The table lists the ionisation energy, electron affinity and minimum direct gap of 7 single layers, calculated with PBEsol+D3 in SIESTA. Before these calculations, the crystal structures were relaxed with PBE+D3(BJ).

```
crystal   ionisation energy (eV)  electron affinity (eV)  minimum direct gap (eV)
GaTe                        5.30                     3.7                      1.9
BiSb3Te6                    5.05                     4.2                      1.0
BiSbS3                      5.87                     5.2                      1.0
GaS                         6.22                     3.7                      2.7
As2Te3                      4.77                     4.1                      0.9
In2Te5                      4.91                     3.8                      1.3
AlB3P2N2                    5.46                     3.8                      2.3
```

Crystals with a larger minimum direct gap mostly have a higher ionisation energy. The tendency does not hold for GaTe against BiSbS3. With a minimum direct gap of 1.9 eV against 1.0 eV, GaTe still has an ionisation energy of 5.30 eV, which is lower than the 5.87 eV of BiSbS3. The highest ionisation energy belongs to GaS, at 6.22 eV, and the lowest ionisation energy to As2Te3, at 4.77 eV. Those that contain tellurium, 4 in all, average 5.01 eV in ionisation energy. The remaining crystals average 5.85 eV.